# Formation energy, minimum direct gap and effective hole mass of crystals of three elements: calculated values

In the table that follows, 7 crystals of three elements are listed together with their formation energy, minimum direct gap and effective hole mass. These values were not measured but calculated, with PBEsol in VASP.

```
crystal	formation energy (eV/atom)	minimum direct gap (eV)	hole mass (mₑ)
BaHfS3 (cubic perovskite)	-1.8787	0.91	0.56
InAlN2 (P-3m1)	-0.5144	1.49	0.94
La2ReO5 (P4/n)	-2.8912	0.78	2.05
Al3As2P (Cc)	-0.4785	1.56	0.27
Mg2SnO4 (Pbam)	-2.3511	2.89	1.57
HfTiSe4 (I4_1/amd)	-0.9075	0.85	0.80
SrMg2N2 (P-3m1)	-0.8152	1.81	0.47
```

Of all the crystals listed, La2ReO5 had the largest effective hole mass and Al3As2P the smallest. Crystals with a higher formation energy tended to have a smaller effective hole mass. This did not hold for InAlN2 and BaHfS3. The formation energy of InAlN2 was higher (-0.5144 eV/atom against -1.8787 eV/atom), while its effective hole mass was larger (0.94 mₑ against 0.56 mₑ).